For 7 crystals that contain selenium, the effective hole mass and band gap were calculated with LDA in CP2K. The results follow. All structures had been relaxed with r2SCAN+D3(BJ) before these calculations. The mean atomic mass is not a computed result. It follows from the chemical formula. Measured band gaps are usually larger than those obtained with LDA.

```
crystal	structure	mean atomic mass (u)	hole mass (mₑ)	band gap (eV)
Mo4TeSe4S3	Cm	77.0	1.0	0.58
Ga3In3Te4Se2	Cm	101.8	0.3	0.45
Ga3InSe4	P3m1	80.0	0.2	0.43
BiSbTe2Se	Cm	133.0	0.3	0.40
Bi2SeO5	Aem2	72.1	1.9	2.69
Ga2InTeSe2	Cm	90.0	0.1	0.31
ZrSnSe2S2	P3m1	72.0	0.3	0.42
```

Crystals with a larger band gap tend to have a larger effective hole mass as well. An exception is Ga3InSe4. With a larger band gap than BiSbTe2Se (0.43 eV and 0.40 eV), it has the smaller effective hole mass (0.2 mₑ and 0.3 mₑ). No crystal in the table exceeds the effective hole mass of Bi2SeO5, which is 1.9 mₑ. None falls below that of Ga2InTeSe2, which is 0.1 mₑ. The 3 crystals that contain indium have a mean effective hole mass of 0.2 mₑ, against 0.9 mₑ for the others.